Data for crystals of space group Fm-3m: Poisson's ratio, elastic constant C12 and minimum optical phonon frequency

For 11 crystals of space group Fm-3m, the Poisson's ratio, elastic constant C12 and minimum optical phonon frequency were calculated with EAM, using LAMMPS 22 Jul 2025. The values are given in the table below.

| crystal | Poisson's ratio | C12 (GPa) | min. optical phonon at Γ (cm⁻¹) |
|---|---|---|---|
| Pd7W | 0.3899 | 155 | 61.2 |
| Ni7Au | 0.3188 | 142 | 92.7 |
| Mg7Zr | 0.3102 | 45 | 94.7 |
| Au7Pd | 0.4157 | 160 | 51.7 |
| NiAu7 | 0.4074 | 157 | 41.8 |
| FeNi6Pt | 0.3330 | 171 | 90.1 |
| Ni7Pd | 0.3128 | 148 | 111.3 |
| AlAg7 | 0.3611 | 88 | 63.4 |
| FeW3 | 0.2872 | 183 | 188.9 |
| NiW3 | 0.2885 | 172 | 178.7 |
| Al7Ag | 0.3627 | 74 | 85.5 |

The lowest minimum optical phonon frequency is obtained for NiAu7, with 41.8 cm⁻¹, and the highest for FeW3, with 188.9 cm⁻¹. A higher minimum optical phonon frequency tends to go with a lower Poisson's ratio in this table. An exception is found in Au7Pd and NiAu7: Au7Pd has the higher minimum optical phonon frequency of the two (51.7 cm⁻¹ against 41.8 cm⁻¹), yet its Poisson's ratio is higher than that of NiAu7 (0.4157 against 0.4074). A mean minimum optical phonon frequency of 142.9 cm⁻¹ is found for the 3 crystals that contain tungsten, compared with 78.9 cm⁻¹ for the rest.